We calculate the minimum optical phonon frequency and mean nearest-neighbour distance of 11 crystals that contain gallium with GFN1-xTB in tblite and collect the values in the table below.

```
crystal      structure  min. optical phonon at Γ (cm⁻¹)  mean nearest-neighbour distance (Å)
GaAlP2            P3m1                            82.69                                 2.41
Al2GaAsP2         Imm2                            82.15                                 2.40
GaInP2           P-4m2                            69.18                                 2.46
Ga3As2P           Imm2                            64.54                                 2.46
Al2GaInP4        P-4m2                            59.89                                 2.42
Al3GaInP5         Imm2                            57.95                                 2.43
AlGa2As3            Cm                            44.65                                 2.45
Ga3AlAs4           R3m                            39.37                                 2.47
Ga2InBAs4         P3m1                            25.51                                 2.33
Al2Ga5SbAs6        R3m                            17.34                                 2.47
GaIn3BN5           R3m                          −305.61                                 1.97
```

Across these crystals, the minimum optical phonon frequency does not follow the mean nearest-neighbour distance in any clear way.

By convention the table gives imaginary phonon frequencies as negative values. When one appears, we conclude that the structure is not stable in its present form.